Calculated net spin moment per atom and electron affinity of single layers

For this exercise, the net spin moment per atom and electron affinity of 13 single layers were calculated with r2SCAN, using GPAW 26.7.0, and collected in the table below. We took the crystal structures as previously relaxed with PBE.

| crystal | net moment per atom (μB) | electron affinity (eV) |
|---|---|---|
| CrI3 | 0.75 | 4.638 |
| MnBi2Se4 | 0.71 | 4.582 |
| MnBi2S4 | 0.71 | 4.677 |
| MnPS3 | 1.00 | 4.863 |
| MnBi2Te4 | 0.71 | 3.999 |
| FeCl3 | 1.25 | 6.511 |
| VTe2 | 0.34 | 4.885 |
| CrMoGe2Se6 | 0.60 | 4.934 |
| CrI2Cl | 0.75 | 4.742 |
| CrMoGe2Te6 | 0.60 | 4.764 |
| VRhSn2Te6 | 0.20 | 4.823 |
| Cu2ReBr6 | 0.33 | 4.945 |
| VBiBr6 | 0.25 | 5.806 |

We found no clear connection between electron affinity and net spin moment per atom among these crystals. The 3 crystals that contain vanadium had a mean net spin moment per atom of 0.26 μB, against 0.74 μB for the rest. A useful comparison was that of MnPS3 with VTe2. Their electron affinities of 4.863 eV and 4.885 eV were almost equal, while their net spin moments per atom of 1.00 μB and 0.34 μB were not. Of all entries, FeCl3 had the largest net spin moment per atom (1.25 μB) and VRhSn2Te6 the smallest net spin moment per atom (0.20 μB).